The numbers in this table are calculated, not measured: formation energy and density of states near the Fermi level for 8 crystals of space group P-6 that contain nitrogen, from PBEsol runs in Quantum ESPRESSO. The mean atomic mass doesn't depend on the calculations at all. It follows from the formula. Keep in mind that these calculations say nothing about whether every crystal here can actually be made. Some exist only on paper.

| crystal | formation energy (eV/atom) | DOS within 0.2 eV of the Fermi level (states/eV per atom) | mean atomic mass (u) |
|---|---|---|---|
| TiTa2N3 | -1.49 | 0.241 | 75.3 |
| Ta2MoN3 | -1.00 | 0.419 | 83.3 |
| ZrTaRuN3 | -0.70 | 0.595 | 69.2 |
| TaCrWN3 | -0.63 | 0.457 | 76.5 |
| ZrVRuN3 | -0.60 | 0.563 | 47.5 |
| TaWMoN3 | -0.58 | 0.578 | 83.8 |
| Ta2RuN3 | -0.55 | 0.634 | 84.2 |
| ZrRuWN3 | -0.37 | 0.703 | 69.7 |

The density of states near the Fermi level of ZrRuWN3 is highest in the table at 0.703 states/eV per atom, while that of TiTa2N3 is lowest at 0.241 states/eV per atom. On the whole, crystals with a higher formation energy also have a higher density of states near the Fermi level, though not every pair follows this. Not every pair follows it. For ZrVRuN3 the formation energy is -0.60 eV/atom and for ZrTaRuN3 it is -0.70 eV/atom, but the density of states near the Fermi level of ZrVRuN3 (0.563 states/eV per atom) is lower than that of ZrTaRuN3 (0.595 states/eV per atom).